Calculated values of the Fermi velocity and density of states near the Fermi level follow for 10 crystals of space group R3m. The method is r2SCAN, and the program is VASP. The geometries come from an earlier relaxation with PBE+D3(BJ). The mean atomic mass is not a calculated result. It follows from the formula.

| crystal | mean Fermi velocity (×10⁵ m/s) | DOS within 0.2 eV of the Fermi level (states/eV per atom) | mean atomic mass (u) |
|---|---|---|---|
| NbSbI | 2.74 | 0.96 | 113.86 |
| NbSeS | 2.38 | 0.86 | 67.98 |
| ReTeSe | 3.24 | 0.76 | 130.93 |
| TaS2 | 2.86 | 0.70 | 81.69 |
| MgMnPCl | 1.98 | 0.29 | 36.42 |
| AlAuPI | 4.95 | 0.28 | 95.46 |
| SnSeS | 5.19 | 0.28 | 76.58 |
| MgCuPCl | 6.45 | 0.25 | 38.57 |
| AlAuPBr | 4.30 | 0.23 | 83.71 |
| AlAuPCl | 4.39 | 0.22 | 72.59 |

The Fermi velocity tends to fall as the density of states near the Fermi level rises. Compare SnSeS with AlAuPBr: the density of states near the Fermi level is 0.28 states/eV per atom and 0.23 states/eV per atom, so SnSeS has the higher density of states near the Fermi level. The Fermi velocity of SnSeS (5.19 ×10⁵ m/s) is nevertheless higher than that of AlAuPBr (4.30 ×10⁵ m/s). The Fermi velocity ranges from 1.98 ×10⁵ m/s for MgMnPCl to 6.45 ×10⁵ m/s for MgCuPCl.